Below you will find minimum direct gap and effective electron mass of 11 crystals of space group I-4m2. The numbers come from mBJ calculations run in VASP. The geometries were taken as relaxed with r2SCAN, a different method from the one used for these results. The mean atomic mass in the table is not a calculated result. It follows directly from the formula. Calculations like these do not tell us whether every one of these crystals can actually be made, and some exist only on paper.

```
crystal	mean atomic mass (u)	minimum direct gap (eV)	electron mass (mₑ)
Zn5SeS4	53.4	3.399	0.253
Y2H2C	38.4	2.051	6.512
Cd5TeSe4	100.6	1.662	0.163
CaMgNCl	28.5	2.702	0.332
Zn2BeSeS2	47.1	3.755	0.266
Mg5TeSe4	56.5	3.256	0.275
Lu2H2C	72.8	2.299	1.616
Zn5TeSe4	77.0	2.402	0.187
CaMgHN	19.8	2.779	0.577
ZnCd4Se5	91.0	1.996	0.174
CaMgNF	24.3	2.822	0.410
```

Sorting by effective electron mass mostly sorts by mean atomic mass in reverse: crystals with a larger effective electron mass generally show a lower mean atomic mass. Lu2H2C and CaMgNCl are a case where it does not hold. Lu2H2C has 1.616 mₑ for effective electron mass and CaMgNCl has 0.332 mₑ, yet the mean atomic mass of Lu2H2C is higher, at 72.8 u against 28.5 u. Y2H2C and CaMgHN do not follow the trend either. The effective electron mass of Y2H2C is larger (6.512 mₑ versus 0.577 mₑ), while its mean atomic mass is higher (38.4 u versus 19.8 u for CaMgHN). Y2H2C comes out on top for effective electron mass with 6.512 mₑ, while Cd5TeSe4 sits at the bottom with 0.163 mₑ. Taking the 3 crystals that contain hydrogen as one group, their mean effective electron mass is 2.902 mₑ, while the rest of the table averages 0.258 mₑ.